Crystals that contain selenium and their calculated formation energy and band gap

The following values of formation energy and band gap were obtained from PBEsol calculations in SIESTA 5.4.2 for 11 crystals that contain selenium.

| crystal | structure | formation energy (eV/atom) | band gap (eV) |
|---|---|---|---|
| Cd6Te3SeS2 | Cm | −0.445 | 0.541 |
| In4SeC2S | I-4 | 0.163 | 0.526 |
| Sn4TeSe2S | C2/m | −0.468 | 0.000 |
| ZnCd2Te2Se | P3m1 | −0.351 | 0.253 |
| SrAu2Se4 | I4_1/a | −0.547 | 0.199 |
| Mg3Te2Se | C2/m | −0.986 | 0.459 |
| Mn2CdSe2S | Imm2 | −0.387 | 0.368 |
| SrCu2PbSe4 | Ama2 | −0.628 | 0.000 |
| ZnPb3Te3Se | P4/mmm | −0.309 | 0.000 |
| Zn6Te3SeS2 | Cm | −0.468 | 1.027 |
| AsSe | rock salt | 0.056 | 0.000 |

The mean band gap is 0.492 eV for the 5 crystals that contain sulfur and 0.152 eV for the others. In this set of crystals, the formation energy does not follow the band gap in any recognizable way.